We calculated the defect formation energy and outward shift of the neighbours of 10 point defects in crystals that contain niobium with SevenNet-0 in SevenNet. The results are collected in the table.

| crystal | crystal structure | defect | defect formation energy (eV) | mean outward shift of neighbours (Å) |
|---|---|---|---|---|
| NbH2 | fluorite | H vacancy, cell of 23 atoms | -0.182 | -0.08 |
| Ta2NbC3 | P-3m1 | C vacancy (next to 6 Ta), cell of 23 atoms | 0.692 | 0.03 |
| HfTa2Nb2C5 | Cm | C vacancy (site 5 of 5), cell of 29 atoms | 0.936 | 0.08 |
| TiNbAl6 | C2/m | Al vacancy (next to 8 Al, 1 Nb and 3 Ti), cell of 23 atoms | 1.420 | -0.04 |
| Ba2YNbO6 | Fm-3m | Y-on-Ba antisite, cell of 30 atoms | 1.441 | -0.10 |
| Ta3Nb4VN8 | Cm | Nb vacancy (site 3 of 4), cell of 31 atoms | 1.772 | 0.06 |
| Nb2AsP | Imm2 | Nb vacancy (next to 4 As and 2 P), +2% biaxial strain in the (001) plane, cell of 35 atoms | 1.899 | -0.06 |
| NbSi5C6 | P3m1 | C vacancy (site 2 of 6), cell of 47 atoms | 2.665 | 0.04 |
| Nb | bcc | Nb vacancy, cell of 31 atoms | 2.822 | -0.11 |
| Y2TaNbO8 | C2 | Nb-on-Y antisite (site 2 of 2), cell of 24 atoms | 5.359 | -0.06 |

A plot of the outward shift of the neighbours against the defect formation energy would show no clear trend for this set. In this set, the H vacancy in NbH2 has the lowest defect formation energy, -0.182 eV, and the Nb-on-Y antisite in Y2TaNbO8 the highest, 5.359 eV. All defects are treated as neutral. Their energies are given for atoms exchanged with the pure elements.